### Calculated maximum zone-centre phonon frequency without LO shift, density and minimum optical phonon frequency for crystals that contain antimony

Calculated with SevenNet-l3i5 in SevenNet, the maximum zone-centre phonon frequency without LO shift, density and minimum optical phonon frequency of 18 crystals that contain antimony are listed here.

| crystal | structure | max. phonon at Γ, no LO shift (cm⁻¹) | density (g/cm³) | min. optical phonon at Γ (cm⁻¹) |
|---|---|---|---|---|
| WSbO5 | Pnma | 962.2 | 5.180 | -110 |
| SrCd2Sb2 | P-3m1 | 113.5 | 5.849 | 38 |
| In6Sb3As2P | P31m | 296.8 | 5.261 | 42 |
| AlSb3As4 | Pmm2 | 270.4 | 5.684 | 38 |
| Ag3Bi2SbO6 | P-3m1 | 361.9 | 8.383 | -196 |
| Y2AlFe2Sb | Amm2 | 327.9 | 5.930 | 102 |
| AlIn4Sb5 | Cm | 259.5 | 5.166 | 32 |
| Sc2Ga2SbN5 | I-4m2 | 578.4 | 4.972 | 24 |
| NaNbSb2O6 | P4mm | 848.1 | 4.752 | -156 |
| Ba2InSbO6 | P4/mmm | 658.8 | 6.707 | 80 |
| Al6Sb3As2P | P31m | 363.7 | 3.724 | 70 |
| GaSbN2 | P-4m2 | 558.5 | 6.183 | 125 |
| Ga6InSb5N2 | R3m | 614.7 | 5.639 | -173 |
| Mn3FeSb4 | P2/m | 199.5 | 7.592 | 46 |
| In2SbP | R3m | 295.9 | 5.023 | 45 |
| Ga2InSb3 | Cmc2_1 | 180.0 | 5.380 | 38 |
| In4SbAs3 | Cmmm | 125.9 | 6.671 | -45 |
| Fe2SbP | P-6m2 | 332.9 | 7.457 | 152 |

Across these crystals, maximum zone-centre phonon frequency without LO shift and density appear unrelated. Ag3Bi2SbO6 and Al6Sb3As2P match in maximum zone-centre phonon frequency without LO shift (361.9 cm⁻¹ against 363.7 cm⁻¹) but not in density (8.383 g/cm³ against 3.724 g/cm³). At the ends of the density range stand Al6Sb3As2P, with 3.724 g/cm³, and Ag3Bi2SbO6, with 8.383 g/cm³. Mean density: 6.993 g/cm³ for the 3 crystals that contain iron, 5.638 g/cm³ for the others. A negative frequency in the table stands for an imaginary mode, which means the structure is unstable as given.